# Crystals that contain tellurium and their calculated densities

The following values of densities were obtained from LDA calculations in CP2K 2026.2 for 16 crystals that contain tellurium. The mean atomic mass is not a result of the calculations, but follows directly from the formula.

```
crystal,density (g/cm³),mean atomic mass (u)
Hg4Te3S (P-43m),8.03,152.2
Hg4TeSeS2 (P3m1),8.02,134.1
Hg2PbTe2S (P3m1),7.49,149.3
Sn4Pb2Te3Se3 (P2/m),7.33,125.7
Cd2TeS (P4/mmm),6.86,96.1
ScBiTe2S (R3m),6.67,108.2
SbAsTe3 (C2/m),6.55,115.9
Zr2Te3Se (P3m1),6.40,107.4
ZnPbTe2 (P-4m2),6.29,131.9
Cd5HgTeSe5 (P3m1),6.21,107.1
Ge6Sn2TeSe7 (Pm),6.06,84.6
Sc2GeTe4 (I-4m2),5.82,96.1
MgMnTe2 (P-3m1),5.67,83.6
GaGeTe (R-3m),5.59,90.0
Mn5HgTe4Se2 (P3m1),5.57,95.3
Al2Ga2GeSb2Te (C2),4.91,79.6
```

The highest density in the table belongs to Hg4Te3S, at 8.03 g/cm³, and the lowest to Al2Ga2GeSb2Te, at 4.91 g/cm³. On the whole, a higher mean atomic mass goes together with a higher density in this table. The tendency does not hold for every pair. For ZnPbTe2, the mean atomic mass is higher than for Cd2TeS (131.9 u and 96.1 u), but the density is lower (6.29 g/cm³ and 6.86 g/cm³). The heavier atoms of ZnPbTe2 would by themselves raise its density. Its volume per atom, however, is 34.8 Å³, against 23.3 Å³ for Cd2TeS, and this is what makes ZnPbTe2 the less dense of the two.